The table below lists the transverse speed of sound, minimum optical phonon frequency, bulk modulus and formation energy of 19 crystals that contain carbon, all calculated with PET-OMat-S in UPET.

| crystal | structure | transverse speed of sound (km/s) | min. optical phonon at Γ (cm⁻¹) | bulk modulus (GPa) | formation energy (eV/atom) |
|---|---|---|---|---|---|
| Ge12SnC3 | Pm | 2.72 | 31 | 72.0 | 0.4369 |
| Si3PbC4 | P3m1 | 4.63 | 84 | 163.5 | 0.3698 |
| Si9C | Cm | 5.18 | 127 | 97.7 | 0.1040 |
| ScGa3C3 | P6_3/mmc | 4.46 | 71 | 143.4 | 0.0769 |
| NbInCS | R3m | 2.77 | 55 | 58.3 | -0.1198 |
| TaC | WC type | 3.03 | 414 | 274.0 | -0.2332 |
| Sc2Co3Ru3C2 | P-4m2 | 3.75 | 108 | 209.9 | -0.2909 |
| Lu2FeCoC2 | Pmmm | 2.60 | 95 | 140.1 | -0.3533 |
| Ta2SiC | R-3m | 1.64 | 120 | 197.0 | -0.3917 |
| TaCr3CN3 | P3m1 | 4.52 | 130 | 276.9 | -0.4810 |
| ZrMo2CN2 | P3m1 | 3.05 | 82 | 275.7 | -0.5356 |
| HfMo2CN2 | P3m1 | 2.87 | 89 | 279.0 | -0.5561 |
| Zr2Nb2MoC5 | R-3m | 4.61 | 71 | 259.5 | -0.5578 |
| Nb3CN | R3m | 3.49 | 90 | 238.8 | -0.7007 |
| HfWCN | R3m | 3.26 | 112 | 293.4 | -0.7105 |
| TaVCN | P4/mmm | 4.01 | 82 | 282.8 | -0.7834 |
| Zr2Hf3C5 | C2/m | 4.00 | 125 | 230.1 | -0.9680 |
| Hf3CN2 | Immm | 3.45 | 128 | 247.6 | -1.5921 |
| Hf5CN4 | R-3m | 3.31 | 74 | 249.1 | -1.6722 |

- In general, a higher bulk modulus goes along with a lower formation energy in this set.
- The tendency does not hold for every pair. TaCr3CN3 has the higher bulk modulus (276.9 GPa against 230.1 GPa for Zr2Hf3C5), yet its formation energy of -0.4810 eV/atom is higher than that of Zr2Hf3C5, at -0.9680 eV/atom.
- A further exception concerns HfMo2CN2 and Hf3CN2: HfMo2CN2 has the higher bulk modulus of the two, 279.0 GPa against 247.6 GPa, yet its formation energy is higher than that of Hf3CN2, with -0.5561 eV/atom compared with -1.5921 eV/atom.
- Of all the crystals in the table, HfWCN shows the highest bulk modulus (293.4 GPa) and NbInCS the lowest (58.3 GPa).
- Taken separately, the 8 crystals that contain nitrogen average 267.9 GPa in bulk modulus, and the rest average 167.8 GPa.